**Calculated shear modulus, Debye temperature, density and bulk modulus for crystals of four elements**

For 6 crystals of four elements, the shear modulus, Debye temperature, density and bulk modulus were calculated with PET-OMat-S using UPET, and the results are given below.

| crystal | shear modulus (GPa) | elastic Debye temperature (K) | density (g/cm³) | bulk modulus (GPa) |
|---|---|---|---|---|
| Ta6AlSiC4 (P-6m2) | 137.52 | 464.8 | 12.5 | 232 |
| Al4NiPt2Ru (Cmmm) | 64.49 | 355.4 | 10.0 | 182 |
| TiNb3Al2Cu6 (P-3m1) | 32.45 | 291.9 | 7.3 | 148 |
| TaNb2Cr3N6 (P31m) | 38.83 | 347.2 | 7.0 | 196 |
| NaLaW2Se8 (I-4) | 8.94 | 138.5 | 5.6 | 30 |
| Zn4CdTe4Se (Imm2) | 19.99 | 206.6 | 5.4 | 43 |

As a tendency, the density increases with the shear modulus, so crystals with a higher shear modulus mostly show a higher density. Compared with TiNb3Al2Cu6, TaNb2Cr3N6 has a higher shear modulus (38.83 GPa against 32.45 GPa) but a lower density (7.0 g/cm³ against 7.3 g/cm³), which runs against the trend. Among these crystals, the density is highest for Ta6AlSiC4 (12.5 g/cm³) and lowest for Zn4CdTe4Se (5.4 g/cm³). On average, the density is 9.9 g/cm³ for the 3 crystals that contain aluminium and 6.0 g/cm³ for the rest.

Whether all of these crystals can be made is not shown by the calculations, and some exist only on paper.